## Calculated transverse speed of sound, bulk modulus and elastic constant C13 for crystals that contain sulfur

For 7 crystals that contain sulfur, the transverse speed of sound, bulk modulus and elastic constant C13 were calculated at the PBEsol level using VASP 6.6.1. The results are collected in the following table.

<table>
<tr><th>crystal</th><th>structure</th><th>transverse speed of sound (km/s)</th><th>bulk modulus (GPa)</th><th>C13 (GPa)</th></tr>
<tr><td>AgBiS2</td><td>R-3m</td><td>1.670</td><td>76</td><td>61.22</td></tr>
<tr><td>Na2Mg2CS</td><td>P4mm</td><td>3.349</td><td>44</td><td>25.76</td></tr>
<tr><td>NbCu3S4</td><td>I-42m</td><td>1.866</td><td>91</td><td>81.36</td></tr>
<tr><td>Pb2SeS</td><td>R-3m</td><td>1.976</td><td>57</td><td>44.24</td></tr>
<tr><td>Zn3HgSeS3</td><td>R3m</td><td>2.175</td><td>70</td><td>44.26</td></tr>
<tr><td>Sn6SeS5</td><td>P-3m1</td><td>2.451</td><td>61</td><td>47.84</td></tr>
<tr><td>NiS</td><td>P4_2/mmc</td><td>2.112</td><td>121</td><td>109.09</td></tr>
</table>

In general, the higher the bulk modulus, the higher the elastic constant C13, although the trend is not strict. Compare Zn3HgSeS3 and Sn6SeS5: the bulk modulus is 70 GPa for Zn3HgSeS3 and 61 GPa for Sn6SeS5, so Zn3HgSeS3 has the higher bulk modulus. Its elastic constant C13, however, is lower: 44.26 GPa against 47.84 GPa.

Of the crystals in the table, 3 contain selenium. Their mean elastic constant C13 is 45.45 GPa, against 69.36 GPa for the others. Of all entries, NiS has the highest elastic constant C13 (109.09 GPa) and Na2Mg2CS the lowest (25.76 GPa).